## Computed minimum direct gap and ionisation energy of selected films with (110) faces

Listed here are the minimum direct gap and ionisation energy of 8 films with (110) faces, as obtained from PBE0@PBE calculations run in GPAW 26.7.0. We took the crystal structures from an earlier relaxation with PBE.

| crystal | crystal structure | film | minimum direct gap (eV) | ionisation energy (eV) |
|---|---|---|---|---|
| LiZnP(110) | half-Heusler | 6.1 Å | 2.78 | 5.2 |
| InAlN2(110) | I-42d | 10.1 Å | 2.88 | 6.5 |
| ZnO(110) | zinc blende | 6.5 Å | 3.70 | 7.9 |
| TlI(110) | rock salt | 10.1 Å | 4.04 | 6.3 |
| Al3PN2(110) | Cmc2_1 | 10.1 Å | 4.21 | 6.6 |
| MgO(110) | rock salt | 15.0 Å | 4.40 | 6.4 |
| NaH(110) | rock salt | 8.5 Å | 5.16 | 5.1 |
| Rb2K3Cl5(110) | – | 11 Å, Rb at the surface | 6.23 | 7.0 |

- Of the crystals in the table, ZnO(110) has the highest ionisation energy (7.9 eV) and NaH(110) the lowest (5.1 eV).
- Knowing the ionisation energy of a crystal in this table tells little about its minimum direct gap.
- InAlN2(110) and MgO(110) have nearly the same ionisation energy (6.5 eV and 6.4 eV) but clearly different minimum direct gap (2.88 eV and 4.40 eV).